Computed maximum shift of a host atom and defect formation energy for point defects in crystals that contain phosphorus

We used SevenNet with SevenNet-0 to calculate the maximum shift of a host atom and defect formation energy of 8 point defects in crystals that contain phosphorus. The table shows the values.

| crystal | crystal structure | defect | max. shift of a host atom (Å) | defect formation energy (eV) |
|---|---|---|---|---|
| Al4GaAsP4 | Cm | Ga interstitial, cell of 31 atoms | 0.22 | 1.88 |
| GaAlP2 | R3m | Ga vacancy, +4.5% biaxial strain in the (0001) plane, cell of 27 atoms | 0.38 | 3.26 |
| Ga2BP3 | Cc | B-on-Ga antisite (site 1 of 2), cell of 36 atoms | 0.30 | 0.77 |
| Nb2AsP | Cm | Nb vacancy (site 4 of 4), cell of 23 atoms | 0.11 | 1.94 |
| NbP | I4_1md | Nb vacancy, cell of 35 atoms | 0.05 | 2.22 |
| InP | zinc blende | P interstitial, cell of 33 atoms | 1.12 | 2.84 |
| In3AsP2 | I-4m2 | As vacancy, cell of 29 atoms | 0.45 | 1.64 |
| GaInSbP | Pmm2 | P-on-In antisite, −1.6% biaxial strain in the (001) plane, cell of 32 atoms | 0.31 | 0.90 |

The defect formation energy shows no clear trend with the maximum shift of a host atom. The maximum shift of a host atom is largest for the P interstitial in InP and smallest for the Nb vacancy in NbP.